Comparing densities in crystals of space group P4/mmm

We calculated the densities of 16 crystals of space group P4/mmm with PBE, using VASP 6.6.1. The results are shown in the table below. The column with the mean atomic mass is different from the others, because it depends only on the formula and not on any calculation.

```
crystal   mean atomic mass (u)  density (g/cm³)
HgPd                    153.50             14.0
W3C2                    115.11             12.2
HfIn2Se5                100.37              7.4
InAs                     94.87              6.8
SrRhN2                   54.64              6.2
Cd4Se                   105.72              6.1
SmZn3I2                 100.05              5.3
CsZn4Mo                  81.73              4.9
AlCu2                    51.36              4.4
Y                        88.91              4.3
Ba2Br                   118.19              3.9
SrTi                     67.74              3.8
CoH3                     15.49              3.0
AlB2Sb3                  68.98              2.4
Si5Ge                    35.51              2.3
K                        39.10              0.8
```

Among these crystals, the density is highest for HgPd, where it reaches 14.0 g/cm³. It is lowest for K, at 0.8 g/cm³. Comparing any two crystals in the table, the one with the higher density will usually have the higher mean atomic mass too. This is a general pattern rather than a rule without exceptions.

One exception is given by SrRhN2 and Ba2Br, with values of density of 6.2 g/cm³ and 3.9 g/cm³ and values of mean atomic mass of 54.64 u and 118.19 u. Here the crystal with the higher density, SrRhN2, has the lower mean atomic mass. Why is Ba2Br the less dense of the two, even though its atoms are heavier? The answer is the room they take up. The volume per atom is 49.8 Å³ for Ba2Br, against 14.7 Å³ for SrRhN2. Density is the mean atomic mass divided by the volume per atom, so the extra room more than makes up for the heavier atoms.